# Values of shear modulus, Poisson's ratio and elastic constant C12 in a set of crystals that contain phosphorus

The table lists the shear modulus, Poisson's ratio and elastic constant C12 of 8 crystals that contain phosphorus, calculated with PBE in GPAW 26.7.0. The mean atomic mass was obtained from the formula of each crystal, not calculated.

| crystal | structure | shear modulus (GPa) | Poisson's ratio | mean atomic mass (u) | C12 (GPa) |
|---|---|---|---|---|---|
| Al3AsP2 | I-4m2 | 44.3 | 0.2595 | 36.30 | 30 |
| Mg4PCl5 | P-62m | 12.2 | 0.3384 | 30.54 | 36 |
| In3AsP2 | I-4m2 | 29.5 | 0.2782 | 80.22 | 24 |
| Sc2PI3 | P4/mmm | 27.1 | 0.2509 | 83.60 | 24 |
| Al3SbAsP | P3m1 | 37.0 | 0.2566 | 51.43 | 38 |
| CaMgTi2P4 | P4/mmm | 50.5 | 0.2650 | 35.50 | 34 |
| Y4P2Se3 | P-43m | 6.6 | 0.4242 | 72.72 | 30 |
| Mg4PI5 | P-62m | 7.7 | 0.3405 | 76.27 | 23 |

The elastic constant C12 is usually lower where the mean atomic mass is higher. Exceptions exist. One is Al3SbAsP, whose mean atomic mass of 51.43 u is higher than the 35.50 u of CaMgTi2P4, while its elastic constant C12 of 38 GPa is higher than the 34 GPa of CaMgTi2P4.